Numerical results for crystals of four elements: mean nearest-neighbour distance, transverse speed of sound and Poisson's ratio

Listed below are 18 crystals of four elements with their mean nearest-neighbour distance, transverse speed of sound and Poisson's ratio, calculated in UPET 0.3.1 at the PET-OMat-S level. The column of mean atomic mass is derived from the formula alone.

<table>
<tr><th>crystal</th><th>mean nearest-neighbour distance (Å)</th><th>transverse speed of sound (km/s)</th><th>Poisson's ratio</th><th>mean atomic mass (u)</th></tr>
<tr><td>Ta3Nb2VN6 (P31m)</td><td>2.05</td><td>4.0</td><td>0.26</td><td>72</td></tr>
<tr><td>TiTa5C2N4 (Cm)</td><td>2.09</td><td>3.6</td><td>0.26</td><td>86</td></tr>
<tr><td>Al2GaP2N (Imm2)</td><td>2.18</td><td>4.2</td><td>0.26</td><td>33</td></tr>
<tr><td>Ba2MnTeO6 (Fm-3m)</td><td>2.19</td><td>3.1</td><td>0.28</td><td>55</td></tr>
<tr><td>TaWMo2N4 (Amm2)</td><td>2.19</td><td>3.7</td><td>0.30</td><td>77</td></tr>
<tr><td>Ba2ZrTiO6 (P4mm)</td><td>2.20</td><td>3.8</td><td>0.24</td><td>51</td></tr>
<tr><td>VCu3Se3S (R3m)</td><td>2.30</td><td>2.1</td><td>0.26</td><td>64</td></tr>
<tr><td>AlGaAsP (I2_12_12_1)</td><td>2.42</td><td>3.4</td><td>0.24</td><td>51</td></tr>
<tr><td>Mn2Fe2CoNi (P4mm)</td><td>2.46</td><td>2.8</td><td>0.25</td><td>57</td></tr>
<tr><td>CoNi5CuPt (I2_12_12_1)</td><td>2.49</td><td>2.7</td><td>0.32</td><td>76</td></tr>
<tr><td>Ti4CoNiCu2 (P2_1/m)</td><td>2.54</td><td>3.0</td><td>0.31</td><td>55</td></tr>
<tr><td>HfNbW2Si4 (Pmm2)</td><td>2.58</td><td>2.5</td><td>0.34</td><td>94</td></tr>
<tr><td>Al2InSb2As (P3m1)</td><td>2.62</td><td>2.4</td><td>0.27</td><td>81</td></tr>
<tr><td>Zn3InSe3S (P4/mmm)</td><td>2.69</td><td>2.4</td><td>0.27</td><td>72</td></tr>
<tr><td>AlGaAg2Te4 (I-4)</td><td>2.70</td><td>1.7</td><td>0.33</td><td>103</td></tr>
<tr><td>Na2In3AgS6 (C2/m)</td><td>2.70</td><td>2.2</td><td>0.30</td><td>58</td></tr>
<tr><td>TiTaPtRu (Pmmm)</td><td>2.74</td><td>2.3</td><td>0.35</td><td>131</td></tr>
<tr><td>Ge6SnTe6Se (Cm)</td><td>2.81</td><td>1.8</td><td>0.25</td><td>100</td></tr>
</table>

As a tendency, the crystals with the larger mean nearest-neighbour distances have the lower transverse speeds of sound. HfNbW2Si4 and VCu3Se3S depart from this tendency. The mean nearest-neighbour distance of HfNbW2Si4 is larger (2.58 Å against 2.30 Å), but its transverse speed of sound is higher (2.5 km/s against 2.1 km/s).

For Al2GaP2N and Ba2MnTeO6, the mean nearest-neighbour distance nearly coincides (2.18 Å, 2.19 Å), while the transverse speed of sound separates them (4.2 km/s, 3.1 km/s). The transverse speed of sound is highest for Al2GaP2N, at 4.2 km/s, and lowest for AlGaAg2Te4, at 1.7 km/s.